**Results for titanium vacancies in crystals that contain oxygen: maximum shift of a host atom, defect formation energy and outward shift of the neighbours**

This step of the workflow collects the maximum shift of a host atom, defect formation energy and outward shift of the neighbours of 6 titanium vacancies in crystals that contain oxygen, each calculated with MACE-MPA-0 using MACE.

| crystal | crystal structure | defect | max. shift of a host atom (Å) | defect formation energy (eV) | mean outward shift of neighbours (Å) |
|---|---|---|---|---|---|
| Ti2O | CdI2 type | Ti vacancy, cell of 26 atoms | 0.09 | -0.59 | 0.1 |
| Sr2HfTiO6 | I4/m | Ti vacancy, cell of 39 atoms | 0.16 | 15.35 | 0.1 |
| TiGeO4 | Cmmm | Ti vacancy, cell of 23 atoms | 0.18 | 14.11 | 0.1 |
| Ba2TiPbO6 | P4mm | Ti vacancy, cell of 39 atoms | 0.30 | 13.88 | 0.2 |
| BaSrTi2O6 | Pmm2 | Ti vacancy, cell of 29 atoms | 0.31 | 13.85 | 0.1 |
| MgTiO3 | C2/m | Ti vacancy, cell of 29 atoms | 0.90 | 12.35 | 0.2 |

In this table, the outward shift of the neighbours and the defect formation energy show no clear relation to each other. The two ends of the defect formation energy column are the Ti vacancy in Sr2HfTiO6, whose value of 15.35 eV is the highest, and the Ti vacancy in Ti2O, whose value of -0.59 eV is the lowest.

The defect energies are given for neutral defects, with atoms exchanged with the pure elements.